What follows is a table of 9 crystals that contain hafnium with their density, density of states near the Fermi level and volume per atom, each value calculated with PBEsol in GPAW.

```
crystal             density (g/cm³)  DOS within 0.2 eV of the Fermi level (states/eV per atom)  volume per atom (Å³)
HfSi2Ge3 (I-4m2)              5.310                                                      0.393                 23.59
HfVSi2 (Pmmm)                 7.951                                                      0.725                 14.91
HfV2PbO6 (Fm-3m)              8.876                                                      0.572                 10.92
HfV2N3 (I4/mmm)               9.123                                                      0.608                  9.78
HfTa3Si4 (Pm)                11.182                                                      0.497                 15.48
ZrHfTa2NbC5 (Imm2)           11.305                                                      0.317                 11.52
Hf3Ru3BiAs2 (P3)             12.934                                                      0.478                 17.08
Hf2TaC3 (I4/mmm)             13.462                                                      0.220                 11.80
HfTa2C3 (I4/mmm)             14.048                                                      0.287                 11.36
```

HfVSi2 comes out with the highest density of states near the Fermi level in the table (0.725 states/eV per atom), and Hf2TaC3 with the lowest density of states near the Fermi level (0.220 states/eV per atom). The density tends to move opposite to the density of states near the Fermi level, in the sense that crystals whose density of states near the Fermi level is higher mostly have a lower density. An example that does not follow the pattern is HfV2N3, whose density of states near the Fermi level of 0.608 states/eV per atom exceeds the 0.393 states/eV per atom of HfSi2Ge3, while the density of HfV2N3 (9.123 g/cm³) is higher than that of HfSi2Ge3 (5.310 g/cm³).